**Comparing crystals of space group R-3 by formation energy, volume per atom and maximum atomic spin moment**

Using PBE+U in VASP 6.6.1, we calculated the formation energy, volume per atom and maximum atomic spin moment of 9 crystals of space group R-3, and the results are collected in the table below. Unlike the other columns, the mean atomic mass was not calculated but simply read off the chemical formula. Whether all of these crystals can be made is a question that calculations of this sort leave open. Some have never existed outside a computer.

\begin{tabular}{lrrrr}
\hline
crystal & formation energy (eV/atom) & volume per atom (Å³) & max. spin moment of an atom (μB) & mean atomic mass (u) \\
\hline
Ba3Cr4O9 & -2.55 & 13.3 & 2.91 & 48 \\
BaMn2As2O8 & -2.21 & 14.3 & 4.60 & 40 \\
Cr6ReO12 & -2.16 & 10.6 & 3.03 & 36 \\
V6ReO12 & -2.39 & 10.7 & 1.87 & 36 \\
MnNiO3 & -1.63 & 9.8 & 3.05 & 32 \\
LiMn4Ni3O12 & -1.55 & 9.7 & 3.25 & 30 \\
LiTi2Mn6O13 & -2.36 & 11.6 & 4.08 & 29 \\
Ba2MnB6O12 & -2.96 & 12.3 & 4.66 & 28 \\
NaMn3O6F & -1.83 & 10.7 & 3.33 & 28 \\
\hline
\end{tabular}

LiMn4Ni3O12 has the highest formation energy in the table, -1.55 eV/atom, and Ba2MnB6O12 the lowest formation energy, -2.96 eV/atom. A higher formation energy tends to go with a smaller volume per atom in this table. One pair that breaks the pattern is BaMn2As2O8 and V6ReO12. Although BaMn2As2O8 has a higher formation energy (-2.21 eV/atom, compared with -2.39 eV/atom for V6ReO12), its volume per atom is larger (14.3 Å³, compared with 10.7 Å³). Those 3 crystals that contain barium come out at -2.57 eV/atom for the mean formation energy, and the remaining crystals at -1.99 eV/atom.